Calculations with PBE in VASP yielded the surface energy, mean nearest-neighbour distance and density of states near the Fermi level of 7 films with (010) faces, which are listed below.

```
crystal        crystal structure    film  surface energy (J/m²)  mean nearest-neighbour distance (Å)  DOS within 0.2 eV of the Fermi level (states/eV per atom)
FeNiB2(010)                 Amm2   8.8 Å                    2.9                                1.934                                                      0.527
MgCu2O3(010)                Pmmn  19.0 Å                    1.2                                1.959                                                      0.376
ZrTiN(010)                  Cmmm   3.8 Å                    2.3                                2.115                                                      1.031
Ni3P2Cl2(010)               C2/m   7.9 Å                    0.3                                2.194                                                      0.394
NiSi(010)                   Pnma   5.1 Å                    1.8                                2.269                                                      0.419
TiNbAl6(010)                C2/m   7.7 Å                    1.9                                2.698                                                      0.644
TiW(010)                    Cmmm   6.8 Å                    2.5                                2.702                                                      1.630
```

The surface energy tends to be higher where the density of states near the Fermi level is higher, although the trend is not strict. Not all crystals follow this pattern. The density of states near the Fermi level is higher for ZrTiN(010) (1.031 states/eV per atom) than for FeNiB2(010) (0.527 states/eV per atom), whereas the surface energy of ZrTiN(010) (2.3 J/m²) is lower than that of FeNiB2(010) (2.9 J/m²).